The table lists effective hole mass and band gap for 6 crystals that contain selenium. I calculated every value with r2SCAN, running VASP. These calculations start from structures that had already been relaxed with PBE+D3(BJ).

```
crystal	hole mass (mₑ)	band gap (eV)
GaSe (P6_3/mmc)	0.27	1.292
Zr4HfSe5S5 (P3m1)	0.29	0.418
W4Se3S5 (Pm)	0.67	0.978
ZrPtSe2S2 (Pm)	0.70	0.491
W2Se3S (Pmn2_1)	0.75	0.963
Sb4Se5S (Pmn2_1)	0.88	1.013
```

GaSe has the largest band gap in the table, at 1.292 eV, and Zr4HfSe5S5 the smallest, at 0.418 eV. Between the band gap and the effective hole mass there is no clear connection in these results.